The effective electron mass, mean nearest-neighbour distance and formation energy of crystals of space group R3

The following table holds results for 7 crystals of space group R3, namely their effective electron mass, mean nearest-neighbour distance and formation energy. These were computed with PBE in VASP.

| crystal | electron mass (mₑ) | mean nearest-neighbour distance (Å) | formation energy (eV/atom) |
|---|---|---|---|
| LuY2ScO6 | 0.657 | 2.155 | −3.57 |
| CaSc2HfO6 | 2.330 | 2.088 | −3.44 |
| LuAl3O6 | 0.376 | 1.911 | −3.12 |
| YGa2InO6 | 0.270 | 2.061 | −2.12 |
| LuIn3O6 | 0.228 | 2.161 | −2.08 |
| Li5AuCl6 | 0.602 | 2.395 | −1.53 |
| Ga2InP3 | 0.094 | 2.413 | −0.33 |

The two ends of the mean nearest-neighbour distance column are Ga2InP3, whose value of 2.413 Å is the largest, and LuAl3O6, whose value of 1.911 Å is the smallest. The formation energy mostly follows the mean nearest-neighbour distance, so that a larger mean nearest-neighbour distance tends to come with a higher formation energy. One exception is LuY2ScO6 compared with LuAl3O6: its mean nearest-neighbour distance is larger, 2.155 Å against 1.911 Å, but its formation energy of −3.57 eV/atom is lower than the −3.12 eV/atom of LuAl3O6.